# A comparison of effective hole mass and effective electron mass across crystals that contain magnesium

This table summarizes calculated values of effective hole mass and effective electron mass for 7 crystals that contain magnesium. Each value comes from PBEsol, as implemented in VASP 6.6.1.

```
crystal             hole mass (mₑ)  electron mass (mₑ)
Mg3HgTe2SeS (P3m1)            0.21                0.11
Mg3ZnSi4P8 (P1)               0.41                0.32
Mg2SnO3 (P-3m1)               0.98                0.44
La2MgO4 (I4/mmm)              1.73                0.55
Mg4Te2SeS (Amm2)              0.44                0.21
MgZn3CdSe5 (R3m)              0.31                0.10
MgPb2TeSe2 (Imm2)             0.18                0.18
```

On the whole, the effective hole mass is larger where the effective electron mass is larger, although the trend is not strict. Not every pair follows this pattern. Although MgPb2TeSe2 has a larger effective electron mass than MgZn3CdSe5, 0.18 mₑ versus 0.10 mₑ, its effective hole mass of 0.18 mₑ is smaller than that of MgZn3CdSe5, which is 0.31 mₑ. If we separate the 4 crystals that contain selenium from the rest, their mean effective electron mass is 0.15 mₑ, against 0.44 mₑ for the others.